Transverse speed of sound and longitudinal speed of sound of crystals of three elements

This table contains calculated values of the transverse speed of sound and longitudinal speed of sound for 7 crystals of three elements. The calculations were made with PET-OMat-S in UPET 0.3.1. Unlike the other values, the mean atomic mass is obtained from the formula alone.

| crystal | transverse speed of sound (km/s) | mean atomic mass (u) | longitudinal speed of sound (km/s) |
|---|---|---|---|
| BaSrMg4 (P6_3mc) | 1.8 | 53.70 | 3.5 |
| MnPtAs (half-Heusler) | 1.7 | 108.31 | 3.9 |
| TiAl2Pt (Heusler) | 2.2 | 74.23 | 4.9 |
| ZrNiSi2 (Pmn2_1) | 3.3 | 51.52 | 6.2 |
| NiRuSi4 (P4/mmm) | 2.9 | 45.35 | 6.4 |
| WMo3N4 (P-6m2) | 3.5 | 65.96 | 7.0 |
| Ti4CN3 (I4/mmm) | 5.8 | 30.69 | 9.8 |

Ti4CN3 has the highest longitudinal speed of sound of the table, 9.8 km/s, and BaSrMg4 the lowest, 3.5 km/s. A tendency is seen for the transverse speed of sound to be higher in crystals whose longitudinal speed of sound is higher. MnPtAs does not follow this tendency. Compared with BaSrMg4, it has the higher longitudinal speed of sound (3.9 km/s against 3.5 km/s), but the lower transverse speed of sound (1.7 km/s against 1.8 km/s).